Given below: defect formation energy, outward shift of the neighbours and maximum shift of a host atom of 12 point defects in crystals that contain yttrium. All values were calculated with PET-OMat-S, using UPET 0.3.1.

| crystal | crystal structure | defect | defect formation energy (eV) | mean outward shift of neighbours (Å) | max. shift of a host atom (Å) |
|---|---|---|---|---|---|
| YB6 | Pm-3m | Y vacancy, cell of 27 atoms | 0.0 | 0.00 | 0.008 |
| Y3Al2GaIn2N8 | Cm | Y-on-In antisite (site 2 of 2), cell of 32 atoms | −4.0 | 0.04 | 0.438 |
| YGa2N3 | P3m1 | Y vacancy, cell of 23 atoms | 4.8 | −0.03 | 1.670 |
| YAg | CsCl type | Ag vacancy, cell of 31 atoms | 0.8 | −0.03 | 0.026 |
| YAl2InN4 | P3m1 | Y vacancy, +3% biaxial strain in the (0001) plane, cell of 31 atoms | 8.8 | 0.31 | 1.153 |
| YTaSi2O8 | I-4m2 | Si vacancy (site 2 of 2), cell of 35 atoms | 13.5 | 0.13 | 0.155 |
| Y2ScInN4 | R3m | Y vacancy (site 1 of 2), cell of 31 atoms | 8.2 | 0.14 | 0.165 |
| YPtBi | half-Heusler | Bi vacancy, cell of 23 atoms | 2.9 | 0.08 | 0.077 |
| YScTa2O8 | P2 | Ta vacancy (site 1 of 2), cell of 23 atoms | 17.3 | 0.36 | 0.976 |
| YNiBi | half-Heusler | Ni-on-Y antisite, cell of 24 atoms | 3.8 | −0.13 | 0.131 |
| NaYS2 | R-3m | Y vacancy, cell of 27 atoms | 9.5 | 0.12 | 0.133 |
| YNbC2 | R-3m | Y vacancy, cell of 27 atoms | 6.2 | 0.08 | 0.097 |

Of all entries, the Ta vacancy in YScTa2O8 has the highest defect formation energy and the Y-on-In antisite in Y3Al2GaIn2N8 the lowest: 17.3 eV and −4.0 eV. The defect formation energy tends to be higher where the outward shift of the neighbours is larger. An exception: the outward shift of the neighbours of the Y-on-In antisite in Y3Al2GaIn2N8 is larger than that of the Ni-on-Y antisite in YNiBi (0.04 Å against −0.13 Å), but its defect formation energy is lower (−4.0 eV against 3.8 eV). The energies below are for neutral defects, with the pure elements as the source and sink of exchanged atoms.